Calculated mean nearest-neighbour distance and band gap of single layers

For 9 single layers I computed the mean nearest-neighbour distance and band gap with WC. The calculations were carried out in SIESTA, and the table summarizes the results.

```
crystal     mean nearest-neighbour distance (Å)  band gap (eV)
Sb4Te3Se2S                                2.910          0.650
HgPbBr4                                   2.869          2.303
TaMoTe3Se                                 2.670          0.000
HfNbSe4                                   2.626          0.000
NbReWS6                                   2.406          1.374
Al4TeSeS2                                 2.395          1.342
Zn2PBr                                    2.370          0.639
MnCrO4                                    1.902          0.000
BN                                        1.457          4.525
```

The band gaps and mean nearest-neighbour distances in the table do not vary together in any evident manner.